**Films with (110) faces compared by density of states near the Fermi level, work function and surface energy**

The table lists the density of states near the Fermi level, work function and surface energy of 10 films with (110) faces, calculated with PBEsol in VASP.

```
crystal        crystal structure    film  DOS within 0.2 eV of the Fermi level (states/eV per atom)  work function (eV)  surface energy (J/m²)
TiRh2W(110)               P4/mmm   7.9 Å                                                      0.986                 4.3                   2.82
WSi2(110)                 I4/mmm  11.3 Å                                                      0.473                 4.4                   2.55
HfTiCuRu(110)               P4mm   6.6 Å                                                      0.889                 4.2                   2.03
CoSi2(110)              fluorite  15.0 Å                                                      0.450                 5.0                   1.99
TiCo(110)              CsCl type  10.4 Å                                                      0.899                 4.1                   1.99
Ti2AlGa(110)                Pmmm   6.9 Å                                                      1.156                 4.4                   1.82
Ti2Al3Co(110)               P4mm   4.1 Å                                                      1.177                 4.1                   1.76
LiSc2Pt(110)             Heusler   4.6 Å                                                      1.346                 3.5                   1.28
NbSb2(110)                  C2/m   6.7 Å                                                      0.561                 4.7                   1.26
NaLiO4(110)                 P2/m   7.6 Å                                                      0.969                 4.8                   0.22
```

Crystals with a larger work function mostly have a lower density of states near the Fermi level. Compare Ti2AlGa(110) with TiCo(110): the work function is 4.4 eV and 4.1 eV respectively, so Ti2AlGa(110) has the larger work function, yet its density of states near the Fermi level is higher (1.156 states/eV per atom against 0.899 states/eV per atom). The extremes of work function are CoSi2(110) with 5.0 eV and LiSc2Pt(110) with 3.5 eV.